Results for crystals that contain tellurium: band gaps

HSE06@PBE calculations in GPAW gave the band gaps listed here for 9 crystals that contain tellurium. Relaxation of the structures had been done with PBEsol, ahead of the calculations listed here. The mean atomic mass came from the formula, not from the calculations.

| crystal | mean atomic mass (u) | band gap (eV) |
|---|---|---|
| Ge3Te2S (Cm) | 84 | 0.74 |
| ZnHg5Te6 (P1) | 153 | 0.75 |
| Zn2Cd2Te2SeS (P3m1) | 90 | 1.50 |
| Sb2TeS2 (I4_1md) | 87 | 1.51 |
| Zn3Te2S (C222) | 81 | 1.99 |
| MgZnCd2Te4 (Pmm2) | 103 | 2.00 |
| Zn6TeSe3S2 (Cm) | 68 | 2.04 |
| K2TeCl6 (Fm-3m) | 46 | 3.19 |
| BaCaMgTeO6 (F-43m) | 43 | 4.16 |

- The largest band gap was found for BaCaMgTeO6, at 4.16 eV. The smallest band gap was that of Ge3Te2S, at 0.74 eV.
- A tendency showed between mean atomic mass and band gap: as one rose, the other mostly fell.
- Against this tendency, MgZnCd2Te4 had a higher mean atomic mass than Ge3Te2S (103 u and 84 u) but a larger band gap (2.00 eV and 0.74 eV).